**Calculated density and refractive index for crystals of three elements**

The 10 crystals of three elements in the table come with their density and refractive index. These are r2SCAN results from the unnamed code.

| crystal | density (g/cm³) | long-wavelength refractive index |
|---|---|---|
| Si3Sn3N8 (Cc) | 4.9 | 2.22 |
| LiNbO3 (R3c) | 4.6 | 2.21 |
| La3NbO7 (Cmcm) | 6.3 | 2.16 |
| Si3Ge3N8 (Cc) | 4.3 | 2.09 |
| Ga2AsP (Cm) | 4.7 | 3.22 |
| ThTi2O6 (C2/m) | 6.1 | 2.25 |
| ZrSn3O8 (I-42m) | 7.0 | 2.18 |
| TiSn3O8 (Immm) | 6.3 | 2.16 |
| ThPbI6 (P-31c) | 5.4 | 2.23 |
| SrTiO3 (cubic perovskite) | 5.1 | 2.37 |

Of all entries, ZrSn3O8 has the highest density, 7.0 g/cm³. Si3Ge3N8 has the lowest one, 4.3 g/cm³. The density does not follow the refractive index in any obvious way. Compare LiNbO3 and ThTi2O6. The refractive index is almost equal (2.21 and 2.25). The density is clearly different (4.6 g/cm³ and 6.1 g/cm³).